# A table of computed band gap, electron affinity and ionisation energy for films with (100) faces

Using vdW-DF-cx in SIESTA 5.4.2, we computed the band gap, electron affinity and ionisation energy of 13 films with (100) faces. The table summarizes these results. Before computing these properties, we relaxed each structure with PBE.

```
crystal          crystal structure             film  band gap (eV)  electron affinity (eV)  ionisation energy (eV)
KMgSb(100)                  P4/nmm           14.5 Å          1.099                   2.246                    3.35
In3SbAsP(100)                 Imm2            6.6 Å          0.259                   4.355                    4.61
Pb5Te4Se(100)                 C2/m           19.8 Å          0.785                   3.973                    4.76
AlGa2SbAs2(100)              I-4m2            4.2 Å          1.146                   3.747                    4.89
Mg4ZnS5(100)                  C2/m           21.2 Å          1.380                   3.537                    4.92
Al4InSb5(100)                 Imm2            4.5 Å          1.460                   3.532                    4.99
HfO2(100)                 P4_2/nmc            9.0 Å          3.148                   1.852                    5.00
SiGe(100)                     Pmma  4.0 Å, H-capped          2.227                   2.850                    5.08
In3AsP2(100)                 I-4m2            4.3 Å          1.706                   3.450                    5.16
In4SeS5(100)                    C2           14.6 Å          0.503                   5.412                    5.92
BaClF(100)                  P4/nmm            4.4 Å          6.278                   0.985                    7.26
ZrTiO4(100)                P-42_1m            4.8 Å          3.517                   4.013                    7.53
GeSnO4(100)                   Cmmm            9.8 Å          0.461                   7.228                    7.69
```

At 6.278 eV, BaClF(100) shows the largest band gap of the set. In3SbAsP(100) shows the smallest, with 0.259 eV. In most cases, the crystals with a larger band gap have a smaller electron affinity. An exception appears for ZrTiO4(100) and KMgSb(100). Their band gaps are 3.517 eV and 1.099 eV, so the band gap of ZrTiO4(100) is larger. Their electron affinities are 4.013 eV and 2.246 eV, so the electron affinity of ZrTiO4(100) is larger.